Point defects in crystals that contain titanium, with calculated gap between filled and empty levels and distance to the site's neighbours

Each row holds one of 15 point defects in crystals that contain titanium. The columns give the gap between filled and empty levels and distance to the site's neighbours, calculated with PBEsol in the unnamed code.

| crystal | crystal structure | defect | gap between filled and empty levels (eV) | mean distance to neighbours (Å) |
|---|---|---|---|---|
| BaCaTi2O6 | Amm2 | Pb-doped, cell of 40 atoms | 2.216 | 2.8188 |
| HfTiCo2Sb2 | R3m | 14.3% Sc | 0.000 | 2.6302 |
| Ti2Pt2SiGe | P-4m2 | 12.5% Ta, −0.75% biaxial strain in the (001) plane | 0.000 | 2.5285 |
| Ba2ZrTiO6 | P4mm | As-doped, cell of 40 atoms | 0.000 | 2.3954 |
| Ti3PbO7 | P2_1/m | Sn-doped, cell of 44 atoms | 1.487 | 2.3941 |
| SrTiO3 | I4/mcm | Cl-doped, cell of 40 atoms | 0.000 | 2.2994 |
| Sr2HfTiO6 | I4/m | Bi-doped, cell of 40 atoms | 0.000 | 2.1717 |
| Hf2TiVO8 | Pm | P-doped, cell of 24 atoms | 0.176 | 2.1397 |
| TiSiC2 | R3m | Zr-doped, −1% biaxial strain in the (0001) plane, cell of 64 atoms | 1.145 | 2.1233 |
| La2Ti2O7 | Fd-3m | Sn-doped, cell of 44 atoms | 3.037 | 2.0744 |
| TiO2 | Pnma | 12.5% Sb | 0.000 | 2.0478 |
| Hf3TiO8 | P-43m | Sb-doped, cell of 48 atoms | 0.299 | 2.0240 |
| Sr2Ti3O8 | C2/m | Ta-doped, cell of 26 atoms | 0.000 | 2.0034 |
| ZrHfTi2O8 | Cmm2 | 12.5% V | 0.104 | 1.9475 |
| HfTiO4 | P2_1/m | N-doped, cell of 48 atoms | 0.774 | 1.9133 |

Among these crystals, the distance to the site's neighbours is largest for Pb-doped BaCaTi2O6 (2.8188 Å). It is smallest for N-doped HfTiO4 (1.9133 Å). In this table, the distance to the site's neighbours does not follow the gap between filled and empty levels in any clear way. The 12 crystals that contain oxygen have a mean distance to the site's neighbours of 2.1858 Å. The other crystals have a mean of 2.4273 Å.